### Mean nearest-neighbour distance and minimum direct gap of sheets that contain tin

Using GPAW 26.7.0, I obtained the mean nearest-neighbour distance and minimum direct gap of 6 sheets that contain tin at the SCAN level. These calculated values are listed in the table.

```
crystal    mean nearest-neighbour distance (Å)  minimum direct gap (eV)
SnBiSbSe4                                2.888                    0.954
InSnBiSe4                                2.846                    1.166
SnSe2                                    2.712                    1.419
SnSeS                                    2.627                    1.716
HgSnSe2                                  2.602                    1.785
CdSnSe2                                  2.622                    2.004
```

On the whole, the mean nearest-neighbour distance falls as the minimum direct gap rises: where the minimum direct gap is larger, the mean nearest-neighbour distance is mostly smaller. I find a departure from this tendency in CdSnSe2 and HgSnSe2. The minimum direct gap is 2.004 eV for CdSnSe2 and 1.785 eV for HgSnSe2, so it is larger for CdSnSe2, yet the mean nearest-neighbour distance of CdSnSe2, 2.622 Å, is larger than the 2.602 Å of HgSnSe2.